### Computed density, volume per atom and minimum direct gap across crystals that contain bismuth

We calculated the density, volume per atom and minimum direct gap for 13 crystals that contain bismuth using PBEsol+D3 in SIESTA 5.4.2, and the results are gathered in the table.

| crystal | structure | density (g/cm³) | volume per atom (Å³) | minimum direct gap (eV) |
|---|---|---|---|---|
| AlBiO3 | cubic perovskite | 8.91 | 10.58 | 1.90 |
| Bi2Te3 | R-3m | 8.02 | 33.17 | 0.18 |
| BiIO | Pnma | 7.99 | 24.37 | 2.11 |
| Ba2BiSbO6 | Fm-3m | 7.37 | 15.81 | 2.52 |
| BiSbTeSe2 | R3m | 7.27 | 28.16 | 0.27 |
| BiSI | Pnma | 7.19 | 28.31 | 1.57 |
| Bi2Sb2Te3Se3 | Pm | 7.15 | 29.74 | 0.18 |
| AgBiPCl | R3m | 7.10 | 22.42 | 1.29 |
| BiSBr | Pnma | 7.00 | 25.36 | 1.79 |
| SrBiIO2 | Cmcm | 6.89 | 21.95 | 3.16 |
| BiSCl | Pnma | 6.40 | 23.93 | 1.64 |
| CaMg2Bi2 | P-3m1 | 5.78 | 29.09 | 0.52 |
| Al2BiSb | R3m | 5.23 | 30.54 | 0.50 |

By and large, the volume per atom and the minimum direct gap move in opposite directions here: where the volume per atom is larger, the minimum direct gap is usually smaller. There are exceptions, BiSBr among them. Its volume per atom (25.36 Å³) is larger than that of AgBiPCl (22.42 Å³), while its minimum direct gap (1.79 eV) is larger than that of AgBiPCl (1.29 eV). At 33.17 Å³, Bi2Te3 tops the table in volume per atom, while AlBiO3 sits at the bottom with 10.58 Å³. Along the series BiSCl 23.93 Å³, BiSBr 25.36 Å³, BiSI 28.31 Å³, only one element changes, moving down a group of the periodic table, and the volume per atom rises at every step. The 4 crystals that contain oxygen have a mean volume per atom of 18.18 Å³. The others average 27.86 Å³.